# Table of ionisation energy and electron affinity for sheets that contain tellurium

We calculate the ionisation energy and electron affinity of 9 sheets that contain tellurium with HSE06@PBE in GPAW 26.7.0, and the table below gives the results. All structures have already been relaxed with rev-vdW-DF2, and we use them as they are.

```
crystal                       form  ionisation energy (eV)  electron affinity (eV)
W2TeSe3                   2 layers                   4.716                   3.109
Ge4TeSe3                  2 layers                   4.446                   3.477
MoTeSe                single layer                   5.098                   3.497
MoTe2                     2 layers                   4.916                   3.542
GaTe                  single layer                   5.641                   3.569
Ge2TeSe                   2 layers                   4.323                   3.657
GeSnTeSe                  2 layers                   4.823                   3.761
GeBiSbTe4                 2 layers                   4.772                   4.009
SnBiSbTe4  turned 180°, Te over Sb                   4.877                   4.151
```

In this table, ionisation energy and electron affinity show no clear relation. For the remaining crystals the mean electron affinity is 3.818 eV, while for the 5 that contain selenium it is 3.500 eV. W2TeSe3 gives the smallest electron affinity we find in this table, 3.109 eV, while SnBiSbTe4 gives the largest electron affinity, 4.151 eV.